**Volume per atom and density of crystals of space group P3m1**

Take 7 crystals of space group P3m1. Their volume per atom and density were worked out with PBE in VASP 6.6.1, and that is what the table shows. The mean atomic mass column is different from the others, since it comes straight from the formula rather than from any calculation.

| crystal | volume per atom (Å³) | mean atomic mass (u) | density (g/cm³) |
|---|---|---|---|
| GaSb | 30.00 | 96 | 5.30 |
| Si3Bi2TeSe2 | 26.38 | 98 | 6.20 |
| Cd2TeO | 25.43 | 92 | 6.01 |
| Ga3AsN2 | 15.30 | 52 | 5.65 |
| Cr3As2 | 14.33 | 61 | 7.09 |
| Zn2BeO3 | 10.53 | 31 | 4.93 |
| RuB2N3 | 7.55 | 27 | 6.04 |

- As far as this table goes, the density and the mean atomic mass have no clear connection.
- The density of Cd2TeO is 6.01 g/cm³ and that of RuB2N3 is 6.04 g/cm³, about the same. Their mean atomic masses, though, come out quite different: 92 u and 27 u.
- Of all the crystals here, the density is highest for Cr3As2 (7.09 g/cm³) and lowest for Zn2BeO3 (4.93 g/cm³).

PBE usually gives volumes slightly larger than measured, and so densities that are slightly too low.